### Calculated density of states near the Fermi level and Fermi velocity for crystals of space group Pmmm

16 crystals of space group Pmmm with their density of states near the Fermi level and Fermi velocity, calculated with PBEsol in FLEUR. Mean atomic mass: from the formula, not from the calculations.

| crystal | DOS within 0.2 eV of the Fermi level (states/eV per atom) | mean Fermi velocity (×10⁵ m/s) | mean atomic mass (u) |
|---|---|---|---|
| GaCu3 | 0.305 | 9.8 | 65.1 |
| InCuAgIr | 0.273 | 6.8 | 119.6 |
| HfTaSi2 | 0.499 | 6.0 | 103.9 |
| TaCoRuMo | 1.036 | 4.5 | 109.2 |
| Fe2PdPt | 0.643 | 4.5 | 103.3 |
| HfCoSi2 | 0.556 | 4.2 | 73.4 |
| Ta2AlIr | 0.628 | 4.2 | 145.3 |
| ZnFeNi2 | 0.670 | 3.7 | 59.7 |
| NbCoAgRh | 0.253 | 3.7 | 90.7 |
| CoNiRu2 | 1.260 | 3.6 | 79.9 |
| InCuAgRu | 0.738 | 3.4 | 96.8 |
| NiRhRu2 | 1.347 | 3.3 | 90.9 |
| FeCoPt2 | 1.008 | 3.1 | 126.2 |
| FeCoNi2 | 0.849 | 3.0 | 58.0 |
| FeCoPd2 | 1.002 | 2.8 | 81.9 |
| InNi3 | 1.082 | 2.3 | 72.7 |

The highest density of states near the Fermi level belongs to NiRhRu2 at 1.347 states/eV per atom, the lowest density of states near the Fermi level to NbCoAgRh at 0.253 states/eV per atom. Fermi velocity tends to fall as density of states near the Fermi level rises in this table. An exception is TaCoRuMo: its density of states near the Fermi level is higher than that of ZnFeNi2 (1.036 states/eV per atom against 0.670 states/eV per atom), yet its Fermi velocity is higher (4.5 ×10⁵ m/s against 3.7 ×10⁵ m/s). Fe2PdPt and NbCoAgRh are a further exception: Fe2PdPt has the higher density of states near the Fermi level (0.643 states/eV per atom against 0.253 states/eV per atom), yet its Fermi velocity is higher (4.5 ×10⁵ m/s against 3.7 ×10⁵ m/s). The 4 crystals that contain ruthenium have a mean density of states near the Fermi level of 1.095 states/eV per atom, the others 0.647 states/eV per atom.